Density of states near the Fermi level and defect formation energy of point defects in crystals that contain ruthenium

The values in this table were calculated, not taken from elsewhere: density of states near the Fermi level and defect formation energy for 13 point defects in crystals that contain ruthenium, from PBE runs in CP2K 2026.2.

| crystal | crystal structure | defect | DOS within 0.4 eV of the Fermi level (states/eV per atom) | defect formation energy (eV) |
|---|---|---|---|---|
| TiIr2RuO8 | Cmm2 | Ti-on-Ir antisite (site 2 of 2), cell of 24 atoms | 0.5 | −6.3 |
| NbRu3 | Cu3Au type | Ru vacancy, cell of 31 atoms | 1.1 | 2.1 |
| La2FeRuSi2 | P-4m2 | La vacancy, cell of 23 atoms | 0.8 | 2.9 |
| HfIrRu2O8 | Pmmm | O vacancy (next to 1 Hf and 2 Ru), cell of 23 atoms | 0.6 | 3.7 |
| Al2RuB6 | R-3m | Al vacancy, cell of 35 atoms | 0.2 | −1.6 |
| Pt3Ru5 | Pmm2 | Ru vacancy (site 4 of 5), cell of 31 atoms | 1.2 | 1.7 |
| Ru6WMo | Amm2 | Ru-on-W antisite, −4.5% biaxial strain in the (11-20) plane, cell of 32 atoms | 0.9 | 0.0 |
| CaRu2Ge2 | I4/mmm | Ca-on-Ru antisite, cell of 25 atoms | 0.6 | 2.0 |
| LaRu3C2 | P6/mmm | O interstitial, cell of 37 atoms | 0.4 | 0.2 |
| Al2NiAgRu | I4mm | Al-on-Ru antisite, cell of 25 atoms | 0.4 | −0.3 |
| TiTaRu2 | P4/mmm | Ta vacancy, cell of 31 atoms | 0.5 | 1.0 |
| Al8CoCuRu2 | P4/mmm | N interstitial, cell of 25 atoms | 0.3 | −0.5 |
| TaRuN | P4/nmm | Ru vacancy, cell of 23 atoms | 0.6 | 0.6 |

Crystals with a higher density of states near the Fermi level mostly had a higher defect formation energy as well. This did not hold for the Ru vacancy in Pt3Ru5 compared with the O vacancy in HfIrRu2O8. With a higher density of states near the Fermi level of 1.2 states/eV per atom against 0.6 states/eV per atom, the Ru vacancy in Pt3Ru5 still had a lower defect formation energy, 1.7 eV against 3.7 eV. Another exception was the Ru-on-W antisite in Ru6WMo. Its density of states near the Fermi level of 0.9 states/eV per atom was higher than the 0.6 states/eV per atom of the Ca-on-Ru antisite in CaRu2Ge2, but its defect formation energy, 0.0 eV, was lower than the 2.0 eV of the Ca-on-Ru antisite in CaRu2Ge2. The O vacancy in HfIrRu2O8 had the highest defect formation energy in the table (3.7 eV), and the Ti-on-Ir antisite in TiIr2RuO8 had the lowest defect formation energy (−6.3 eV).

These were neutral defects, and the energies assumed atoms exchanged with the pure elements.